The table gives calculated values of the mean nearest-neighbour distance, formation energy and density for 17 crystals that contain antimony. The calculations were done in VASP with PBE. The mean atomic mass in the table is not a result of the calculations. It follows directly from the formula of each crystal. Calculations like these do not show whether all of these crystals can actually be made, and some of them exist only on paper.

```
crystal        structure  mean nearest-neighbour distance (Å)  mean atomic mass (u)  formation energy (eV/atom)  density (g/cm³)
GaBBi4Sb2           P3m1                                 2.73                 145.0                       0.384            6.896
In2AuSb2           P-3m1                                 3.16                 134.0                       0.101            8.636
InPtRuSb              Cm                                 2.71                 133.2                      −0.187           11.218
InSb             WC type                                 3.40                 118.3                       0.112            7.090
InAgSb2             C2/m                                 3.03                 116.6                       0.131            7.524
GaIn4Sb5             R3m                                 2.82                 113.8                      −0.119            5.363
GaIn2Sb3            C222                                 2.77                 110.8                      −0.126            5.367
ScSbTe3               Cc                                 2.91                 109.9                      −0.521            5.176
GeSnSb2Te2Se3         Cm                                 2.73                 103.0                      −0.196            5.648
AlGaIn2Sb4          P3m1                                 2.76                 101.7                      −0.115            5.079
Al2Ga3InSb6         P3m1                                 2.70                  92.4                      −0.144            4.922
GaAlSb2             Ima2                                 2.69                  85.1                      −0.161            4.688
Ga2SbAs              R3m                                 2.54                  84.0                      −0.223            5.191
Ga7Sb4P3            Imm2                                 2.54                  76.3                      −0.205            4.908
AlCo2Sb           Pmn2_1                                 2.49                  66.7                      −0.152            7.782
Ti3Sb              Pm-3n                                 2.69                  66.3                      −0.376            6.198
CsLaSb2O7         P4/mmm                                 2.16                  57.0                      −1.922            5.754
```

There is a general tendency for the mean atomic mass and the mean nearest-neighbour distance to rise together, so a higher mean atomic mass usually comes with a larger mean nearest-neighbour distance. An exception is InPtRuSb: its mean atomic mass is higher than that of ScSbTe3 (133.2 u against 109.9 u), yet its mean nearest-neighbour distance is smaller (2.71 Å against 2.91 Å). GaBBi4Sb2 and InAgSb2 also go against the tendency. Although GaBBi4Sb2 has a higher mean atomic mass than InAgSb2, at 145.0 u versus 116.6 u, the mean nearest-neighbour distance of GaBBi4Sb2 is smaller, with 2.73 Å against 3.03 Å for InAgSb2. Among these crystals, the mean nearest-neighbour distance is largest for InSb (3.40 Å) and smallest for CsLaSb2O7 (2.16 Å).